Computed density and mean nearest-neighbour distance, crystals of three elements

For 8 crystals of three elements, the density and mean nearest-neighbour distance below were calculated with PBE in VASP. Unlike the other columns, the mean atomic mass comes from the formula, not from the calculations.

```
crystal   structure  density (g/cm³)  mean atomic mass (u)  mean nearest-neighbour distance (Å)
FeNiB          Amm2             7.80                 41.78                                2.127
TaPO4          Cmcm             6.76                 45.99                                1.640
RbW2O6        Fd-3m             6.46                 61.02                                2.093
V2CdC2         P4mm             5.27                 47.66                                2.035
AlIn6Sb7         R3             5.24                112.02                                2.810
Si2Ge5Sn      P-42m             4.61                 67.25                                2.482
Ca4ZnBi        P4mm             3.66                 72.45                                3.212
Li4SnO4        I4/m             3.39                 23.39                                1.975
```

As a tendency, the mean atomic mass is higher where the mean nearest-neighbour distance is larger. An exception: FeNiB has a larger mean nearest-neighbour distance than V2CdC2 (2.127 Å against 2.035 Å), and still its mean atomic mass of 41.78 u is lower than that of V2CdC2, 47.66 u. The largest mean nearest-neighbour distance belongs to Ca4ZnBi, at 3.212 Å, and the smallest mean nearest-neighbour distance to TaPO4, at 1.640 Å. PBE usually overestimates volumes slightly. The densities are then slightly too low.